Table of volume per atom and density for crystals that contain tellurium

The following table reports calculated volume per atom and density for 9 crystals that contain tellurium. The calculations were made with PBE, and VASP was used throughout. The mean atomic mass given in the table is determined by the composition alone and does not derive from the calculations.

| crystal | volume per atom (Å³) | density (g/cm³) | mean atomic mass (u) |
|---|---|---|---|
| Bi2Te2O (P4/nmm) | 28.9 | 7.920 | 138 |
| Cd2Te (antifluorite) | 32.2 | 6.064 | 117 |
| Be3Te2S (Imm2) | 19.8 | 4.404 | 52 |
| InSbTe3 (P6/mmm) | 40.5 | 5.083 | 124 |
| Sc3Te (Fm-3m) | 22.8 | 4.783 | 66 |
| PbTe (CsCl type) | 31.9 | 8.717 | 167 |
| Bi2Te (P4_2/nmc) | 37.4 | 8.072 | 182 |
| OsTe (rock salt) | 20.4 | 12.926 | 159 |
| Si3Sb2Te (Cmmm) | 25.1 | 5.029 | 76 |

The highest density in the table belongs to OsTe (12.926 g/cm³). The lowest is that of Be3Te2S (4.404 g/cm³). A tendency is apparent: the density is mostly higher in those crystals where the mean atomic mass is higher. The tendency does not hold for Bi2Te and OsTe. With a mean atomic mass of 182 u, Bi2Te lies above OsTe at 159 u, yet the density of Bi2Te is lower, with 8.072 g/cm³ against 12.926 g/cm³. Bi2Te is less dense than OsTe despite its heavier atoms. The reason is the larger space each atom occupies in Bi2Te, 37.4 Å³ as opposed to 20.4 Å³.